# Results for films with (010) faces, density of states near the Fermi level and surface energy

The table lists density of states near the Fermi level and surface energy for 7 films with (010) faces, all calculated with PBEsol in VASP.

| crystal | crystal structure | film | DOS within 0.2 eV of the Fermi level (states/eV per atom) | surface energy (J/m²) |
|---|---|---|---|---|
| WMo2(010) | Cmmm | 13.3 Å | 0.69 | 3.3 |
| Ba2Si3Ge(010) | Imm2 | 7.1 Å | 0.45 | 0.8 |
| CoCuAg2(010) | C2/m | 4.0 Å | 0.89 | 1.4 |
| Al2SbAs(010) | Cm | 10.6 Å | 0.45 | 0.6 |
| TiNi2Pt2Mo(010) | Cm | 6.8 Å | 1.08 | 2.7 |
| PbBi(010) | P2_1/m | 4.5 Å | 0.41 | 0.3 |
| TaCrN2(010) | Cm | 6.2 Å | 0.57 | 1.5 |

On the whole, surface energy and density of states near the Fermi level rise together. Where the surface energy is higher, the density of states near the Fermi level is mostly higher too. Not every pair follows the tendency. The surface energy of WMo2(010) is higher than that of CoCuAg2(010) (3.3 J/m² versus 1.4 J/m²), while its density of states near the Fermi level of 0.69 states/eV per atom is lower than the 0.89 states/eV per atom of CoCuAg2(010).